Table below has 12 point defects in crystals that contain oxygen. Columns: substitution energy and distance to the site's neighbours. All values calculated with PBE in VASP.

```
crystal     crystal structure                      defect  substitution energy (eV)  mean distance to neighbours (Å)
Ba3Zr2HfO9              P-3m1  Sr-doped, cell of 30 atoms                       0.2                           2.9598
BaTaO3       cubic perovskite  Ca-doped, cell of 40 atoms                       0.5                           2.8661
Sr2LaFeO6                 R-3  Na-doped, cell of 30 atoms                       4.1                           2.5521
Ti2CdNiO6                  R3  Bi-doped, cell of 40 atoms                       0.7                           2.3516
Al2GaInO6                  R3  Pb-doped, cell of 40 atoms                       6.8                           2.3374
YAlO3                    R-3c  Cd-doped, cell of 40 atoms                       8.5                           2.1781
ScGaO3                    R-3  Zn-doped, cell of 40 atoms                       7.0                           2.1707
LiTaO3                    R3c  Nb-doped, cell of 40 atoms                       0.6                           2.0107
TiGeO4                   Cmmm  Nb-doped, cell of 24 atoms                       1.2                           1.9966
ZnO                 rock salt  Al-doped, cell of 32 atoms                      -2.6                           1.9811
Li2TaNbO6                 R-3  Mo-doped, cell of 40 atoms                       3.6                           1.9605
CaCu2O3                  Pmmn  Al-doped, cell of 24 atoms                      -4.6                           1.8178
```

In this table, substitution energy does not track distance to the site's neighbours in any visible way. Defect energies are for atoms exchanged with the pure elements. The defects carry no charge.